Calculated Poisson's ratio and Debye temperature in crystals that contain tellurium

Each row holds one of 9 crystals that contain tellurium. The columns give Poisson's ratio and Debye temperature. The values come from calculations with PET-OMat-S in UPET 0.3.1. Some crystals in this set exist only on paper. Calculations of this kind cannot tell which ones can be made.

| crystal | structure | Poisson's ratio | elastic Debye temperature (K) |
|---|---|---|---|
| Ru4Te5Se3 | R3 | 0.2449 | 354.76 |
| GePb4Te5 | R-3m | 0.2786 | 166.21 |
| FeNi2TeO6 | R3 | 0.2934 | 519.60 |
| Hf6FeTeS | P-6 | 0.3038 | 258.18 |
| Zn2TeSe | R-3m | 0.3088 | 254.45 |
| Cd5Te2Se2S | Cm | 0.3380 | 177.70 |
| Cd2Hg2Te2SeS | Pmm2 | 0.3449 | 153.02 |
| Cd4Te3S | P-43m | 0.3450 | 162.28 |
| CuAgHgGeTe4 | Ama2 | 0.3794 | 136.92 |

Of the crystals in the table, FeNi2TeO6 has the highest Debye temperature, at 519.60 K. The lowest Debye temperature belongs to CuAgHgGeTe4, at 136.92 K. In most pairs of crystals, the one with the higher Poisson's ratio has the lower Debye temperature. The tendency fails for Hf6FeTeS and GePb4Te5. The Poisson's ratio is 0.3038 for Hf6FeTeS and 0.2786 for GePb4Te5. The Debye temperature is 258.18 K for Hf6FeTeS and 166.21 K for GePb4Te5, so that of Hf6FeTeS is higher.